# Calculated transverse speed of sound, band gap and longitudinal speed of sound of crystals that contain thallium

We list below the transverse speed of sound, band gap and longitudinal speed of sound of 11 crystals that contain thallium. None of these numbers is measured: all come from PBE calculations run in VASP.

```
crystal	transverse speed of sound (km/s)	band gap (eV)	longitudinal speed of sound (km/s)
TlMo3N (Pm-3m)	3.231	0.0	5.837
Ga2TlP3 (I-4m2)	2.751	0.3	4.744
LaTlO3 (cubic perovskite)	2.118	0.0	4.629
MnTlF3 (cubic perovskite)	1.900	1.3	3.836
CsTlF3 (cubic perovskite)	1.622	0.0	3.243
Tl2SnAs2S6 (P-3)	1.552	1.0	2.846
TlHgCl3 (cubic perovskite)	1.244	0.0	2.721
GdTl3 (Cu3Au type)	1.192	0.0	2.387
CsTlBr2 (P-3m1)	1.076	3.1	2.077
TlSe (I4/mcm)	1.079	0.2	2.072
TlCl (zinc blende)	0.349	3.3	1.773
```

Crystals with a higher transverse speed of sound mostly have a higher longitudinal speed of sound as well. One exception: TlSe has a higher transverse speed of sound than CsTlBr2 (1.079 km/s against 1.076 km/s), while its longitudinal speed of sound is lower (2.072 km/s against 2.077 km/s). The longitudinal speed of sound is highest for TlMo3N, at 5.837 km/s, and lowest for TlCl, at 1.773 km/s.